### Properties of crystals that contain silicon: minimum direct gaps

Using GPAW 26.7.0, the minimum direct gaps of 10 crystals that contain silicon were calculated with HSE06@PBE. The results are tabulated below. The geometries used here were obtained from an earlier relaxation with PBEsol. The mean atomic mass is not a calculated result. It follows directly from the chemical formula. Calculations of this kind do not establish that every one of these crystals can be made. Some of them exist only on paper.

```
crystal	structure	minimum direct gap (eV)	mean atomic mass (u)
Al2SiO5	C2/c	7.791	20.3
ZrSi3O8	C2	6.996	25.3
MgSiO3	Imm2	6.548	20.1
HfSi3O8	C2/m	5.514	32.6
Si2As3PO14	P1	4.707	26.8
HfSiGe2O8	C2/m	4.244	40.0
Ge2SiN4	Imma	3.595	32.8
Na2Si2Se5	Cmcm	3.582	55.2
Hf2SiPbO8	P3m1	3.099	60.0
Si3Ge4Sn	P-43m	0.743	61.7
```

The minimum direct gap ranges from 0.743 eV for Si3Ge4Sn to 7.791 eV for Al2SiO5. In general, the minimum direct gap is smaller where the mean atomic mass is higher. An exception is seen for Al2SiO5 and MgSiO3: Al2SiO5 has the higher mean atomic mass of the two (20.3 u against 20.1 u), yet its minimum direct gap is larger (7.791 eV against 6.548 eV). The mean minimum direct gap is 5.557 eV for the 7 crystals that contain oxygen and 2.640 eV for all others.